Density and volume per atom for a set of crystals of space group P4/mmm

For 9 crystals of space group P4/mmm, the table gives the density and volume per atom as calculated with EAM. The calculations were run in LAMMPS 22 Jul 2025. I added the mean atomic mass for comparison. It comes from the formula, not from the calculations.

```
crystal   mean atomic mass (u)  density (g/cm³)  volume per atom (Å³)
Al6CuAg                     42            4.290                16.128
Al5Pt                       55            5.742                15.906
AlNi6Cu                     55            7.976                11.521
Fe2CoCu                     59            8.315                11.692
FeAg                        82            9.076                14.976
Fe6CoPd5                    77            9.798                13.079
Co6PdPt                     82           11.271                12.065
W5Mo3                      151           15.766                15.892
FePt3                      160           19.124                13.916
```

Al6CuAg has the largest volume per atom in the table, 16.128 Å³, and AlNi6Cu the smallest, 11.521 Å³. Knowing the volume per atom of one of these crystals doesn't tell you much about its density. Density follows directly from two numbers, the mean atomic mass and the volume per atom: it is the first divided by the second, times 1.6605 when the mass is in u, the volume in Å³ and the density in g/cm³. The volume per atom is almost the same for Al5Pt and W5Mo3, 15.906 Å³ and 15.892 Å³, while the density differs clearly, 5.742 g/cm³ against 15.766 g/cm³.